Films that contain silver and their surface energy and mean nearest-neighbour distance

VASP 6.6.1 calculations with PBE supplied the surface energy and mean nearest-neighbour distance of the 18 films that contain silver tabulated below.

```
crystal,crystal structure,film,surface energy (J/m²),mean nearest-neighbour distance (Å)
AgW2(11-20),CdI2 type,9.3 Å,2.197,2.66
TiAlAgRu(110),F-43m,4.4 Å,1.399,2.51
Al2NiAg(11-20),R3m,5.7 Å,1.102,2.51
NiAg2Pd(110),Pmmm,9.1 Å,0.980,2.64
Zn2CuAg(110),P4/mmm,6.4 Å,0.961,2.60
Ag2Au(0001),CdI2 type,21.7 Å,0.807,2.92
CaAg2P2(100),I4/mmm,4.2 Å,0.678,2.52
CaAg(100),Cmcm,4.1 Å,0.637,2.96
InAg2(11-20),R-3m,4.7 Å,0.599,2.85
AgAs2(001),Pnnm,11.3 Å,0.577,2.54
Mg2CuAgAs2(001),P-4m2,13.3 Å,0.502,2.73
CdAg2Sn(010),P2_1/m,4.8 Å,0.478,2.97
In2Ag(101),I4/mcm,8.9 Å,0.425,2.92
AgGaS2(110),I-42d,6.1 Å,0.346,2.30
Cs2GaAgF6(110),Fm-3m,12.7 Å,0.281,2.22
TlAgSe(010),Pnma,7.0 Å,0.158,2.73
CuAgBr2(11-20),P3m1,4.2 Å,0.038,2.43
CuAgCl2(11-20),P3m1,7.9 Å,-0.002,2.33
```

The surface energy ranges from -0.002 J/m² for CuAgCl2(11-20) to 2.197 J/m² for AgW2(11-20). No clear relation between mean nearest-neighbour distance and surface energy appears in this table.